# Longitudinal speed of sound, Poisson's ratio, formation energy and Debye temperature of crystals of space group P3m1 that contain rhodium

Let me start with what is in the table: 14 crystals of space group P3m1 that contain rhodium and their longitudinal speed of sound, Poisson's ratio, formation energy and Debye temperature, each value from a MACE 0.3.16 calculation with MACE-MPA-0.

\begin{tabular}{lrrrr}
\hline
crystal & longitudinal speed of sound (km/s) & Poisson's ratio & formation energy (eV/atom) & elastic Debye temperature (K) \\
\hline
CoRhRu & 6.45 & 0.269 & 0.129 & 508.6 \\
AlRhRu & 6.37 & 0.308 & -0.332 & 462.4 \\
NiRhRu2 & 6.28 & 0.279 & 0.064 & 486.2 \\
Co3Rh2Ru & 6.13 & 0.289 & 0.083 & 474.3 \\
CoRh & 6.13 & 0.280 & 0.067 & 478.4 \\
NiRh2Ru & 6.07 & 0.300 & 0.071 & 455.8 \\
Co2NiRh & 5.96 & 0.300 & 0.058 & 462.1 \\
AlNiRh & 5.71 & 0.316 & -0.373 & 419.6 \\
FeNi2Rh & 5.51 & 0.321 & 0.063 & 408.5 \\
AlRhIr & 5.27 & 0.309 & -0.471 & 381.5 \\
Al2CuRh2 & 5.22 & 0.384 & -0.520 & 306.9 \\
Co2PtRh & 5.13 & 0.324 & 0.041 & 368.2 \\
TiAlRh & 4.66 & 0.360 & -0.490 & 295.1 \\
Cu2PtRh & 4.54 & 0.339 & 0.006 & 312.9 \\
\hline
\end{tabular}

On the whole, formation energy and Poisson's ratio pull in opposite directions, in the sense that crystals whose formation energy is higher mostly have a lower Poisson's ratio. One exception is FeNi2Rh against AlRhRu: FeNi2Rh has the higher formation energy (0.063 eV/atom against -0.332 eV/atom), yet its Poisson's ratio is higher, 0.321 against 0.308. A further pair goes against the trend. Comparing Co2PtRh with AlRhIr, the formation energy is 0.041 eV/atom against -0.471 eV/atom, so Co2PtRh has the higher formation energy, while its Poisson's ratio comes out higher: 0.324 against 0.309. Nothing in the table has a formation energy above that of CoRhRu, 0.129 eV/atom, or below that of Al2CuRh2, -0.520 eV/atom. On average, the 5 crystals that contain aluminium come to a formation energy of -0.437 eV/atom, while the remaining crystals average 0.065 eV/atom.